# Crystals of space group P6_3mc that contain oxygen: calculated density, volume per atom and band gap

For 7 crystals of space group P6_3mc that contain oxygen, we calculated the density, volume per atom and band gap with PBE, using the unnamed code. The results are given below.

| crystal | density (g/cm³) | volume per atom (Å³) | band gap (eV) |
|---|---|---|---|
| ZrO | 5.7 | 15.6 | 0.00 |
| Zn2CdO3 | 5.9 | 13.7 | 0.17 |
| Zn4SeO3 | 5.5 | 14.6 | 0.59 |
| ZnO | 5.5 | 12.3 | 0.69 |
| MgO | 2.7 | 12.2 | 3.46 |
| BeSeO4 | 2.4 | 17.7 | 3.50 |
| SiGeO4 | 2.4 | 19.2 | 4.04 |

Of the crystals in the table, SiGeO4 has the largest band gap (4.04 eV) and ZrO the smallest band gap (0.00 eV). A higher density is, in most cases, accompanied by a smaller band gap. The trend does not hold for Zn2CdO3 and ZrO. Although the density of Zn2CdO3 is higher (5.9 g/cm³ compared with 5.7 g/cm³), its band gap is larger, at 0.17 eV against 0.00 eV. Separating the 3 crystals that contain zinc from the rest gives a mean band gap of 0.48 eV for this group and 2.75 eV for the remainder.